**Maximum atomic spin moment and density for crystals of space group R-3m**

The table below lists the maximum atomic spin moment and density of 13 crystals of space group R-3m, calculated at the LDA level with CP2K. Densities from LDA are usually a little high, as the volumes it gives are slightly smaller than measured.

```
crystal      max. spin moment of an atom (μB)  density (g/cm³)
NaCrO2                                  3.002            4.586
NaVSe2                                  2.248            4.898
FeS                                     2.734            5.712
MnPbI4                                  4.739            6.135
MnSe                                    4.374            6.155
AlCo                                    0.635            6.197
NiI2                                    1.093            6.318
MnCdSe2                                 4.516            6.705
ZnNiO2                                  1.472            7.218
Co3Sn2S2                                0.312            7.711
MnBi2Te2Se2                             4.535            7.718
MnBi2Te4                                4.570            7.757
CdNiO2                                  1.432            8.049
```

MnPbI4 shows the largest maximum atomic spin moment in the table, at 4.739 μB, whilst Co3Sn2S2 shows the smallest, at 0.312 μB. The maximum atomic spin moment and the density do not appear to be related in any consistent way here. The 5 crystals that contain manganese have a mean maximum atomic spin moment of 4.547 μB, against 1.616 μB for the remainder.